Crystals that contain sulfur: volume per atom, density and minimum direct gap

This table holds calculated volume per atom, density and minimum direct gap for 15 crystals that contain sulfur. The calculations used PBE+D3(BJ) and were run in CP2K. Not all of these crystals are known to be makeable. The calculations do not settle this, and some exist only on paper.

```
crystal            volume per atom (Å³)  density (g/cm³)  minimum direct gap (eV)
Bi2TeSeS (R3m)                    29.05             7.51                      0.2
SrAl2B2S7 (R32)                   26.44             2.03                      2.4
HgSO4 (F-43m)                     25.93             3.17                      1.4
Zn4Te2SeS (Pm)                    24.77             5.26                      0.3
NaBiS2 (R-3m)                     23.56             5.22                      1.6
MgS (zinc blende)                 22.77             2.06                      3.3
LiInS2 (Pna2_1)                   22.41             3.44                      2.2
SrCuBiS3 (Cmcm)                   22.03             5.73                      1.7
AgBiS2 (R-3m)                     21.80             7.26                      1.1
Zn3Se2S (P3m1)                    21.73             4.92                      1.4
Ga2S3 (Cc)                        21.35             3.67                      1.7
Zn8Se3S5 (P3m1)                   20.75             4.60                      1.4
AlInS3 (P6_3/mmc)                 20.53             3.85                      1.1
ZnS (R3m)                         19.57             4.13                      2.1
Ca6SeSO4 (P-3m1)                  16.92             3.40                      1.9
```

Of all crystals listed, Bi2TeSeS has the highest density (7.51 g/cm³) and SrAl2B2S7 the lowest (2.03 g/cm³). A higher density tends to go with a smaller minimum direct gap. This is a tendency, not a strict rule.

The tendency does not hold for SrCuBiS3 and AlInS3. Here SrCuBiS3 has the higher density, 5.73 g/cm³ against 3.85 g/cm³, but a larger minimum direct gap, 1.7 eV against 1.1 eV. The density is 5.26 g/cm³ for Zn4Te2SeS and 5.22 g/cm³ for NaBiS2, almost equal. The minimum direct gap, however, is 0.3 eV and 1.6 eV.